The table lists distance to the site's neighbours and change in volume per atom for 8 point defects in crystals that contain lutetium, calculated with PBEsol in the unnamed code.

| crystal | crystal structure | defect | mean distance to neighbours (Å) | change in volume (%) |
|---|---|---|---|---|
| LuSc2F9 | Cmmm | Al-doped, cell of 24 atoms | 1.847 | -5.741 |
| LuTa2InO8 | P2 | Sc-doped, cell of 48 atoms | 2.127 | -0.826 |
| LuGaO3 | P6_3cm | Ti-doped, cell of 30 atoms | 2.138 | -2.062 |
| LuCu2O4 | I4_1/a | Hg-doped, cell of 28 atoms | 2.225 | 3.362 |
| Lu2Zn17 | R-3m | Ga-doped, cell of 38 atoms | 2.601 | 0.357 |
| LuS | rock salt | Y-doped, cell of 32 atoms | 2.694 | 0.598 |
| LuTlSe2 | R-3m | 25% P | 2.751 | -5.009 |
| LuPd3 | Cu3Au type | 25% Ti | 2.763 | -2.839 |

In this set, the change in volume per atom shows no clear dependence on the distance to the site's neighbours. The largest distance to the site's neighbours in the table belongs to LuPd3 with 25% Ti (2.763 Å), the smallest distance to the site's neighbours to Al-doped LuSc2F9 (1.847 Å).